Calculations with SevenNet-0 in SevenNet give the Debye temperature and Young's modulus for the 7 crystals of space group P4/mmm in the table below. Unlike the other columns, the mean atomic mass needs no calculation of this kind, since the formula alone fixes it.

| crystal | elastic Debye temperature (K) | mean atomic mass (u) | Young's modulus (GPa) |
|---|---|---|---|
| LuAl2BiO6 | 542 | 53 | 278 |
| NaLaHf2O6 | 454 | 61 | 206 |
| Ba2SrHf3O9 | 474 | 69 | 243 |
| NaLaZr2O6 | 507 | 44 | 183 |
| NaLaTi2O6 | 599 | 35 | 216 |
| NbAlPb2O6 | 460 | 63 | 222 |
| Ti2CuRu | 279 | 65 | 85 |

Of all the crystals in the table, NaLaTi2O6 has the highest Debye temperature, 599 K, and Ti2CuRu the lowest, 279 K. In most of the table, the Debye temperature falls as the mean atomic mass rises, so that a higher mean atomic mass tends to come with a lower Debye temperature. Ba2SrHf3O9 and NaLaHf2O6 go against this. Although Ba2SrHf3O9 has the higher mean atomic mass of the two (69 u and 61 u), its Debye temperature of 474 K is higher than the 454 K of NaLaHf2O6. A clear trend appears in NaLaTi2O6 599 K, NaLaZr2O6 507 K, NaLaHf2O6 454 K: as one element moves down its group, the Debye temperature goes down at each step.